Density of states near the Fermi level, volume per atom, formation energy and density across crystals of space group P6_3mc that contain carbon

Below you'll find 9 crystals of space group P6_3mc that contain carbon with their density of states near the Fermi level, volume per atom, formation energy and density. These are calculated values. The method was PBE, run in GPAW. Keep in mind that PBE usually overestimates volumes slightly. That makes the densities slightly too low.

| crystal | DOS within 0.2 eV of the Fermi level (states/eV per atom) | volume per atom (Å³) | formation energy (eV/atom) | density (g/cm³) |
|---|---|---|---|---|
| VSbC2 | 0.60 | 14.082 | 0.78 | 5.80 |
| GeSn2C | 0.21 | 22.618 | 0.65 | 5.91 |
| Ge3C | 0.18 | 17.843 | 0.56 | 5.35 |
| OsBC | 0.49 | 8.816 | 0.49 | 13.38 |
| Si2GeC | 0.20 | 15.597 | 0.38 | 3.75 |
| RuBC | 0.58 | 8.659 | 0.25 | 7.92 |
| ReBC | 0.25 | 8.722 | 0.18 | 13.27 |
| VSiC2 | 0.53 | 11.128 | 0.08 | 3.84 |
| TaC | 0.36 | 14.108 | -0.10 | 11.36 |

Crystals with a larger volume per atom mostly have a lower density of states near the Fermi level. It is a tendency, not a strict rule. Compare VSbC2 with ReBC. VSbC2 has the larger volume per atom of the two, 14.082 Å³ against 8.722 Å³. Its density of states near the Fermi level is still higher, 0.60 states/eV per atom against 0.25 states/eV per atom.

Split the table by whether the crystals contain germanium. The 3 that do average 18.686 Å³ in volume per atom, the others 10.919 Å³. RuBC has a volume per atom of 8.659 Å³ and ReBC one of 8.722 Å³, nearly the same. The density of states near the Fermi level is 0.58 states/eV per atom for RuBC but 0.25 states/eV per atom for ReBC.